What follows are calculated volume per atom and density for 14 crystals of the CsCl type. I did the calculations in VASP at the PBE level. The mean atomic mass is not something I calculated. It follows directly from the formula.

| crystal | volume per atom (Å³) | density (g/cm³) | mean atomic mass (u) |
|---|---|---|---|
| BaSc | 38.76 | 3.9 | 91.14 |
| BaHg | 37.61 | 7.5 | 168.96 |
| SrSi | 27.63 | 3.5 | 57.85 |
| ScBi | 25.90 | 8.1 | 126.97 |
| MnI | 24.20 | 6.2 | 90.92 |
| BeI | 22.05 | 5.1 | 67.96 |
| WTe | 18.59 | 13.9 | 155.72 |
| MgS | 17.48 | 2.7 | 28.18 |
| MnCl | 16.55 | 4.5 | 45.19 |
| GaF | 15.84 | 4.7 | 44.36 |
| GaMo | 15.23 | 9.0 | 82.84 |
| MnSi | 10.92 | 6.3 | 41.51 |
| ZnH | 9.96 | 5.5 | 33.19 |
| BC | 6.41 | 3.0 | 11.41 |

- BaSc comes out on top in volume per atom at 38.76 Å³, while BC sits at the bottom with 6.41 Å³.
- Where the mean atomic mass is higher, the volume per atom is mostly larger as well.
- An exception I noticed is WTe: its mean atomic mass of 155.72 u is above the 57.85 u of SrSi, but its volume per atom, 18.59 Å³, is smaller than the 27.63 Å³ I get for SrSi.